# Crystals with the Heusler structure: computed mean nearest-neighbour distance and Debye temperature

Here are 14 crystals with the Heusler structure. For each one we give the mean nearest-neighbour distance and Debye temperature, calculated with PET-OMAD-S in UPET.

```
crystal,mean nearest-neighbour distance (Å),elastic Debye temperature (K)
LiLuCu2,2.7674,115
LaMg2Ag,3.1311,137
MgScAu2,2.8570,242
ZrGaNi2,2.6125,246
KLi2Sb,3.0785,252
YCu2Sn,2.8312,264
NbAlCu2,2.6158,276
YScCu2,2.8780,283
ScGaCu2,2.6411,309
ZrAlNi2,2.6217,320
ZrInNi2,2.6981,335
TiGaNi2,2.5167,366
VInFe2,2.5493,422
LiAl2Rh,2.5881,463
```

LaMg2Ag has the largest mean nearest-neighbour distance in the table, at 3.1311 Å. TiGaNi2 has the smallest mean nearest-neighbour distance, at 2.5167 Å. In most cases a higher Debye temperature goes with a smaller mean nearest-neighbour distance. The tendency does not always hold. For KLi2Sb the Debye temperature is 252 K, for LiLuCu2 it is 115 K. The mean nearest-neighbour distance of KLi2Sb is 3.0785 Å, which is larger than the 2.7674 Å of LiLuCu2. Look at ZrAlNi2 2.6217 Å, ZrGaNi2 2.6125 Å, ZrInNi2 2.6981 Å. One element goes down the group, but the mean nearest-neighbour distance does not change in one direction.